Computed reflectance at 589 nm, formation energy and median optical transition energy for crystals of three elements

Below are 7 crystals of three elements. Their reflectance at 589 nm, formation energy and median optical transition energy were calculated with TM. The program was VASP.

```
crystal         structure  reflectance at 589 nm (%)  formation energy (eV/atom)  median optical transition energy (eV)
HfGeO3   cubic perovskite                         30                     −2.2307                                    4.5
GeSnO3   cubic perovskite                         26                     −1.1501                                    4.5
GeSiO3   cubic perovskite                         23                     −1.8736                                    5.9
ZrGeO3   cubic perovskite                         31                     −2.1155                                    4.3
Ca4H7F              P-43m                         11                     −1.0362                                    6.5
Ca4H3F5             P-43m                          7                     −2.7487                                    9.5
TiGeO3   cubic perovskite                         32                     −2.0889                                    4.5
```

Crystals with a higher median optical transition energy mostly have a lower reflectance at 589 nm. Compare TiGeO3 with ZrGeO3. TiGeO3 has a median optical transition energy of 4.5 eV, ZrGeO3 one of 4.3 eV. Still, TiGeO3 has a higher reflectance at 589 nm, with 32 % against 31 %. The highest median optical transition energy in the table belongs to Ca4H3F5, at 9.5 eV. The lowest belongs to ZrGeO3, at 4.3 eV.